The minimum direct gap, ionisation energy and electron affinity shown for the following 15 sheets that contain hafnium were obtained by calculation, with HSE06@PBE as the method and GPAW 26.7.0 as the code. The structures used here come from an earlier relaxation with PBE+D3(BJ).

\begin{tabular}{lrrrr}
\hline
crystal & form & minimum direct gap (eV) & ionisation energy (eV) & electron affinity (eV) \\
\hline
HfO2 & 2 layers & 6.77 & 9.10 & 2.5 \\
ZrHfSn2S8 & single layer & 2.60 & 7.14 & 4.9 \\
Hf2SnS6 & 2 layers & 2.50 & 7.10 & 5.2 \\
Zr3HfS8 & single layer & 2.08 & 6.95 & 4.9 \\
Zr2HfS6 & single layer & 2.27 & 6.91 & 4.8 \\
ZrHf2S6 & 4 layers & 2.54 & 6.85 & 4.9 \\
HfBrN & single layer & 3.36 & 6.81 & 3.4 \\
HfPtS4 & 2 layers & 1.99 & 6.55 & 4.9 \\
HfSn3Se8 & 2 layers & 0.88 & 6.42 & 5.6 \\
HfSnSe4 & single layer & 1.76 & 6.22 & 4.9 \\
ZrHf3Se4S4 & single layer & 1.54 & 6.20 & 4.7 \\
ZrHfSe3S & single layer & 1.41 & 6.09 & 4.7 \\
ZrHf2Se4S2 & single layer & 1.62 & 6.08 & 4.7 \\
Hf3Se5S & single layer & 1.60 & 6.02 & 4.6 \\
HfSe2 & 5 layers & 2.33 & 5.89 & 4.8 \\
\hline
\end{tabular}

The minimum direct gap is largest for HfO2 and smallest for HfSn3Se8, with values of 6.77 eV and 0.88 eV. On the whole, the minimum direct gap and the ionisation energy rise together: a larger minimum direct gap mostly goes with a higher ionisation energy. Compare HfSe2 with HfSn3Se8: the minimum direct gap is 2.33 eV for HfSe2 and 0.88 eV for HfSn3Se8, so HfSe2 has the larger minimum direct gap. Its ionisation energy, however, is lower, 5.89 eV against 6.42 eV.